Calculated density and volume per atom for crystals of space group I4/mmm that contain germanium

For this part of the report we calculated the density and volume per atom of 9 crystals of space group I4/mmm that contain germanium using PBE in GPAW, and the results are collected in the table.

| crystal | density (g/cm³) | volume per atom (Å³) |
|---|---|---|
| SrZn2Ge2 | 5.755 | 20.987 |
| SrRh2Ge2 | 7.456 | 19.541 |
| SrNi2Ge2 | 6.373 | 18.254 |
| LaFe2Ge2 | 7.526 | 17.468 |
| HfVGe | 9.984 | 16.746 |
| NbGe2 | 7.993 | 16.494 |
| TiGe2 | 6.525 | 16.382 |
| YCo2Ge2 | 7.350 | 15.906 |
| Ba2GeO4 | 6.328 | 15.417 |

The density ranges from 5.755 g/cm³ for SrZn2Ge2 up to 9.984 g/cm³ for HfVGe. The density and the volume per atom do not seem to be connected in any clear way here. Density follows directly from two numbers: the mean atomic mass in u and the volume per atom in Å³. Their ratio times 1.6605 is the density in g/cm³.